### Table of calculated band gap, effective electron mass and mean nearest-neighbour distance: crystals of space group P1

The table collects the calculated band gap, effective electron mass and mean nearest-neighbour distance of 12 crystals of space group P1, obtained with PBEsol as implemented in VASP.

```
crystal        band gap (eV)  electron mass (mₑ)  mean nearest-neighbour distance (Å)
ZnCdHg10Te12           0.326                0.38                                 2.73
Zn6Te2Se3S             0.425                0.07                                 2.46
AlGa3In4As4P4          0.528                0.05                                 2.44
ZnCd2HgS4              0.738                0.10                                 2.42
MgZn2CdO4              0.739                0.18                                 1.98
Ga6As3PN2              0.914                0.09                                 2.12
GaInAu2S6              1.176                0.77                                 2.36
Mg4ZnCdO6              1.943                0.29                                 1.99
Li3AgC2O6              2.505                1.17                                 1.52
Zn4PC4N7               2.573                1.29                                 1.44
KNa3H4S4               3.003                0.44                                 1.86
Sc2Al4GaInO12          3.540                0.38                                 1.83
```

The effective electron mass is largest for Zn4PC4N7 (1.29 mₑ) and smallest for AlGa3In4As4P4 (0.05 mₑ). An inverse relation between effective electron mass and mean nearest-neighbour distance is seen: the crystals with a larger effective electron mass mostly show a smaller mean nearest-neighbour distance. One deviation is seen for ZnCdHg10Te12 compared with Ga6As3PN2: the effective electron mass is larger for ZnCdHg10Te12 (0.38 mₑ) than for Ga6As3PN2 (0.09 mₑ), whereas the mean nearest-neighbour distance of ZnCdHg10Te12 (2.73 Å) is larger than that of Ga6As3PN2 (2.12 Å).